## Calculated band gaps for crystals that contain hafnium

Below, the band gaps of 17 crystals that contain hafnium are shown. These values were obtained from G0W0@PBE calculations in VASP 6.6.1. A separate method, LDA, was used earlier to relax the structures. No calculation gives the mean atomic mass. It is read from the formula.

| crystal | structure | mean atomic mass (u) | band gap (eV) |
|---|---|---|---|
| Hf3SnO8 | Pmm2 | 65.2 | 4.3 |
| HfO2 | P4_2/nmc | 70.2 | 6.2 |
| ZrHfO4 | Pmmn | 55.6 | 5.8 |
| ZrHfO4 | P-4m2 | 55.6 | 5.9 |
| ZrHfSe4 | P-4m2 | 97.6 | 0.7 |
| BaSrHfTiO6 | Pmm2 | 54.7 | 4.3 |
| Sr2HfPbO6 | Amm2 | 65.7 | 2.0 |
| HfO2 | P4_2/mnm | 70.2 | 5.7 |
| HfTiO4 | Pc | 48.4 | 4.8 |
| HfPtGe | half-Heusler | 148.7 | 1.5 |
| HfO2 | rutile | 70.2 | 5.7 |
| Mg2HfPbO6 | Amm2 | 53.0 | 1.9 |
| Zr2HfTiO8 | Immm | 44.7 | 4.2 |
| Ba2HfTiO6 | P4/mmm | 59.7 | 4.0 |
| HfSi3O8 | C2/m | 32.6 | 5.7 |
| HfSnO4 | Cmmm | 60.2 | 4.2 |
| HfO2 | fluorite | 70.2 | 5.3 |

For these crystals, the band gap cannot be told from the mean atomic mass. No clear relation is found. Nearly equal mean atomic mass does not mean equal band gap here. Hf3SnO8 has 65.2 u and 4.3 eV. Sr2HfPbO6 has 65.7 u and 2.0 eV.